**Computed distance to the site's neighbours and change in volume per atom across point defects in crystals that contain phosphorus**

Calculations with PET-OMat-S+D3(BJ), carried out in UPET, give the distance to the site's neighbours and change in volume per atom of the 13 point defects in crystals that contain phosphorus listed below.

```
crystal   crystal structure                                            defect  mean distance to neighbours (Å)  change in volume (%)
In4As3P               P-42m  16.7% S, +1.6% biaxial strain in the (001) plane                             2.70                  -0.2
In5BP2N4               P3m1                        Sn-doped, cell of 36 atoms                             2.13                   0.4
Na3AlP2                Ibam                                          6.25% Te                             2.81                   2.7
In4AsP3                Amm2                        Sn-doped, cell of 32 atoms                             2.74                   1.5
In5As2P3               Imm2                                            20% Zn                             2.44                  -4.9
AlGaPN                 P3m1                        Ge-doped, cell of 32 atoms                             2.16                   1.2
Ga2AsP                P-4m2     25% Si, +1% biaxial strain in the (001) plane                             2.38                   0.4
Al2AsP                  R3m                        Ga-doped, cell of 28 atoms                             2.41                   0.0
CdSiP2                I-42d                        Pb-doped, cell of 40 atoms                             2.77                   1.4
Li3PO4               Pmn2_1                                          8.33% Mn                             2.11                   1.6
Ga5As4P                 R3m                        Si-doped, cell of 40 atoms                             2.38                   0.4
Li3PSeS3                 Cm                        Cl-doped, cell of 64 atoms                             2.43                   0.2
Ga6As5P                P3m1                        Si-doped, cell of 36 atoms                             2.35                  -0.3
```

No clear relation between change in volume per atom and distance to the site's neighbours appears in this table.